The table lists transverse speed of sound and elastic constant C11 for 8 crystals that contain nitrogen, all computed with PW91 in SIESTA.

```
crystal	structure	transverse speed of sound (km/s)	C11 (GPa)
MgHg2N2	P-3m1	1.90	136.5
LaN	rock salt	3.26	209.6
MgZn2N2	P-3m1	3.28	235.3
MgSnN2	R3m	3.31	195.2
ScV2BrN2	P-6m2	3.32	265.1
TiWCN	R3m	4.00	530.2
YSc2N3	I4/mmm	5.28	358.3
MgSiN2	I-42d	5.55	299.5
```

The transverse speed of sound and the elastic constant C11 tend to move together: higher transverse speed of sound, higher elastic constant C11. Compare MgSiN2 and TiWCN: the transverse speed of sound of MgSiN2 is higher (5.55 km/s against 4.00 km/s), while its elastic constant C11 is lower (299.5 GPa against 530.2 GPa). The highest elastic constant C11 belongs to TiWCN (530.2 GPa) and the lowest to MgHg2N2 (136.5 GPa). The 4 crystals that contain magnesium have a mean elastic constant C11 of 216.6 GPa, the others 340.8 GPa.